We calculated the band gaps of 9 crystals of four elements with PBE in ABINIT 10.8.3. The table gives the values. Unlike the other columns, the mean atomic mass did not come from the calculations. It followed directly from the formula.

| crystal | structure | mean atomic mass (u) | band gap (eV) |
|---|---|---|---|
| Li2HfMoO6 | C2 | 38 | 2.65 |
| ScAl2InN4 | I-42m | 34 | 2.52 |
| ZrHf2TiO8 | P-1 | 52 | 2.49 |
| Li2Al3AgO6 | C2/m | 25 | 2.40 |
| Zn2SiSnN4 | Pc | 42 | 1.24 |
| ScTl4AgH8 | Cmmm | 70 | 0.00 |
| ZrHfTi2Si4 | Pm | 60 | 0.00 |
| TiVSi3Ge | C2 | 43 | 0.00 |
| LuYMgOs | F-43m | 120 | 0.00 |

The 3 crystals that contain oxygen had a mean band gap of 2.51 eV, against 0.63 eV for the remaining crystals. On the whole, the band gap was smaller where the mean atomic mass was higher, although the tendency was not strict. Li2HfMoO6 did not follow this tendency. Its mean atomic mass was higher than that of Li2Al3AgO6 (38 u against 25 u), yet its band gap was larger, at 2.65 eV against 2.40 eV.